Results for crystals that contain indium: band gaps

Computed values of the band gaps are given for 6 crystals that contain indium. We used r2SCANh within VASP. Structural relaxation preceded these calculations and used r2SCAN+D3(BJ). We list the mean atomic mass for reference. It derives from the formula, not from the calculations.

| crystal | structure | band gap (eV) | mean atomic mass (u) |
|---|---|---|---|
| InTe | P-6m2 | 1.160 | 121.2 |
| InTe | R3m | 1.107 | 121.2 |
| InS | R3m | 1.753 | 73.4 |
| InSe | P-6m2 | 1.294 | 96.9 |
| InSe | R3m | 1.224 | 96.9 |
| InS | P-6m2 | 1.782 | 73.4 |

A larger band gap usually goes with a lower mean atomic mass in this set.